## Calculated volume per atom and minimum optical phonon frequency of crystals that contain arsenic

Calculated values (LDA, CP2K) of the volume per atom and minimum optical phonon frequency are listed for 18 crystals that contain arsenic.

| crystal | structure | volume per atom (Å³) | min. optical phonon at Γ (cm⁻¹) |
|---|---|---|---|
| AlSb2As3 | P3m1 | 28.179 | −25 |
| GaIn3SbAs3 | Amm2 | 27.769 | 28 |
| Al2Ga2Sb3As | R3m | 26.569 | 38 |
| AlInBiAs | R3m | 29.080 | 39 |
| Ga3BiAsP | Imm2 | 23.840 | 48 |
| Ga4SbAs2P | Pmm2 | 22.820 | 51 |
| In3As2P | Imm2 | 26.696 | 53 |
| SiPbAsP | R3m | 26.637 | 53 |
| CaCd2As2 | P-3m1 | 22.841 | 66 |
| ZnGeAs2 | I-42d | 21.770 | 67 |
| AlInAsP | Pmm2 | 23.496 | 79 |
| Al2InAsP2 | I-4m2 | 22.295 | 79 |
| In4AsN3 | P-43m | 17.893 | 83 |
| GaInAs2 | R-3m | 20.195 | 84 |
| Al4AsP3 | Pmm2 | 20.555 | 100 |
| Al2AsP | I-42d | 21.120 | 110 |
| NiAs | NiAs type | 13.505 | 120 |
| V3As | Pm-3n | 12.432 | 158 |

The minimum optical phonon frequency tends to be lower where the volume per atom is larger. This does not hold for Al2AsP and In4AsN3. The volume per atom of Al2AsP, 21.120 Å³, exceeds the 17.893 Å³ of In4AsN3, but the minimum optical phonon frequency of Al2AsP is higher: 110 cm⁻¹ against 83 cm⁻¹. A further counterexample is In3As2P compared with Ga3BiAsP. Its volume per atom is larger (26.696 Å³ against 23.840 Å³), and its minimum optical phonon frequency is nevertheless higher (53 cm⁻¹ against 48 cm⁻¹). AlInBiAs has the largest volume per atom in the table, 29.080 Å³, and V3As the smallest, 12.432 Å³.

The phonon table uses negative numbers to denote imaginary frequencies. An imaginary frequency means the structure is unstable in the form considered.